Values of volume per atom and elastic constant C13 calculated for crystals of four elements

We calculated the volume per atom and elastic constant C13 of 8 crystals of four elements with PBE+D3(BJ) in the unnamed code and list the results below.

| crystal | structure | volume per atom (Å³) | C13 (GPa) |
|---|---|---|---|
| ZrSnSe2S2 | P3m1 | 23.78 | 10.8 |
| BiSbSe2S | R3m | 26.32 | 23.2 |
| ZrTiSe2S2 | P-3m1 | 21.27 | 10.2 |
| TaMoSe2S2 | P-6m2 | 19.23 | 10.8 |
| ReWTeS3 | P3m1 | 18.61 | 19.4 |
| Ta3NbSeS7 | P3m1 | 18.71 | 12.2 |
| GaTlTeSe | P-6m2 | 30.48 | 11.7 |
| PtSnSe2S2 | P3m1 | 21.76 | 20.2 |

GaTlTeSe has the largest volume per atom in the table, at 30.48 Å³, and ReWTeS3 the smallest, at 18.61 Å³. Ranked by elastic constant C13, the crystals show no orderly sequence in volume per atom.